This table holds calculated shear modulus and transverse speed of sound for 13 crystals of space group Cm. The method was SevenNet-l3i5, and the program SevenNet.

| crystal | shear modulus (GPa) | transverse speed of sound (km/s) |
|---|---|---|
| Al5GaPN5 | 76 | 4.656 |
| AlGa2InSb3As | 18 | 1.897 |
| Si5Ge2SnC4 | 54 | 3.555 |
| AlGa4SbAsP3 | 34 | 2.825 |
| Hf2MnAs2 | 35 | 1.821 |
| MgZn4CdO6 | 35 | 2.586 |
| Zn2GaIn3O8 | 50 | 2.848 |
| MgZn2Si2GeP6 | 21 | 2.610 |
| Zn3CuO4 | 25 | 2.127 |
| TaNbP2 | 98 | 3.354 |
| TaNbAsP | 89 | 3.073 |
| Mg4ZnCdO6 | 40 | 3.161 |
| Al5CuIr | 38 | 2.476 |

In general, the shear modulus is higher where the transverse speed of sound is higher. Compared with Hf2MnAs2, MgZn2Si2GeP6 has a higher transverse speed of sound, 2.610 km/s against 1.821 km/s. Its shear modulus, however, is lower: 21 GPa against 35 GPa.